Here are 20 point defects in crystals that contain aluminium with their defect formation energy, gap between filled and empty levels and outward shift of the neighbours. The values come from r2SCAN calculations run in VASP.

```
crystal     crystal structure                                               defect  defect formation energy (eV)  gap between filled and empty levels (eV)  mean outward shift of neighbours (Å)
YAlO3                    Imma                   Al-on-Y antisite, cell of 40 atoms                         3.968                                      4.95                                 -0.29
Al2O3                    C2/m            O vacancy (site 3 of 3), cell of 29 atoms                         7.186                                      3.90                                 -0.05
AlGa2InO6                  R3                  Ga-on-In antisite, cell of 40 atoms                        -0.593                                      3.35                                 -0.11
Al3Ga5N8                 P3m1    Al-on-Ga antisite (site 5 of 5), cell of 48 atoms                        -2.045                                      2.95                                 -0.05
ScAlInN3                 P3m1                  Al-on-In antisite, cell of 24 atoms                        -2.466                                      2.01                                 -0.12
Al2InN3                Cmc2_1    In-on-Al antisite (site 1 of 2), cell of 24 atoms                         3.524                                      1.91                                  0.18
Li3AlGa2O6               C2/m    Ga-on-Li antisite (site 2 of 2), cell of 36 atoms                         6.304                                      1.87                                  0.11
AlInP2                  P-4m2                  In-on-Al antisite, cell of 32 atoms                         0.740                                      1.77                                  0.14
Al5InAs5P                  Cm    In-on-Al antisite (site 3 of 5), cell of 36 atoms                         0.567                                      1.62                                  0.14
AlGa4In3N8                 Pm    Al-on-Ga antisite (site 2 of 4), cell of 32 atoms                        -1.778                                      1.20                                 -0.05
HfTiAl4O10               Amm2  O vacancy (next to 3 Al and 1 Ti), cell of 47 atoms                         6.934                                      0.87                                 -0.01
AlIn4As4P                  Cm    Al-on-In antisite (site 4 of 4), cell of 30 atoms                        -0.453                                      0.71                                 -0.15
InAlN2                   P3m1           In vacancy (site 1 of 3), cell of 35 atoms                         5.767                                      0.26                                  0.06
ScAl2GaO6                  R3           Al vacancy (site 1 of 2), cell of 39 atoms                        12.886                                      0.13                                  0.18
Al2GaAs2P                P3m1                   P-on-Ga antisite, cell of 24 atoms                         2.763                                      0.00                                  0.06
GaAlAs2                    Cm           As vacancy (site 2 of 6), cell of 35 atoms                         4.260                                      0.00                                 -0.22
Al5GaN6                  P3m1            N vacancy (site 6 of 6), cell of 47 atoms                         6.577                                      0.00                                 -0.04
Hf2AlPt2Sb              I-42d                  Sb-on-Al antisite, cell of 24 atoms                         2.155                                      0.00                                  0.08
Al4As3P                 P-43m                          P vacancy, cell of 31 atoms                         5.024                                      0.00                                 -0.14
ScAlN2                 P4/mmm  N vacancy (next to 2 Al and 4 Sc), cell of 31 atoms                         4.237                                      0.00                                  0.06
```

Sorting by outward shift of the neighbours tells little about defect formation energy. The two look unrelated in this set.

Defect energies are given for neutral defects, with atoms exchanged with the pure elements.